### Crystals of space group P-4m2 that contain antimony: density, transverse speed of sound and lattice parameter a

MACE-MPA-0+D3(BJ) calculations in MACE supplied the density, transverse speed of sound and lattice parameter a of the 7 crystals of space group P-4m2 that contain antimony in the following table.

```
crystal	density (g/cm³)	transverse speed of sound (km/s)	a (Å)
GaAlSb2	4.904	2.308	4.3392
Al2GaInSb4	4.987	2.154	4.4004
InAlSb2	5.057	2.006	4.4714
In2SbP	5.274	1.870	4.3921
GaIn3Sb2As2	5.549	1.917	4.3887
GaInSb2	5.618	1.917	4.4575
AlTlSb2	6.054	1.660	4.5166
```

The highest transverse speed of sound belongs to GaAlSb2 (2.308 km/s) and the lowest to AlTlSb2 (1.660 km/s). Sorting the table by density shows the transverse speed of sound decreasing for the most part. A departure from this is found for GaInSb2 and In2SbP. Although the density of GaInSb2 is higher (5.618 g/cm³ versus 5.274 g/cm³), its transverse speed of sound is higher (1.917 km/s versus 1.870 km/s). For the 4 crystals that contain gallium, the mean transverse speed of sound comes to 2.074 km/s. The remaining crystals average 1.845 km/s.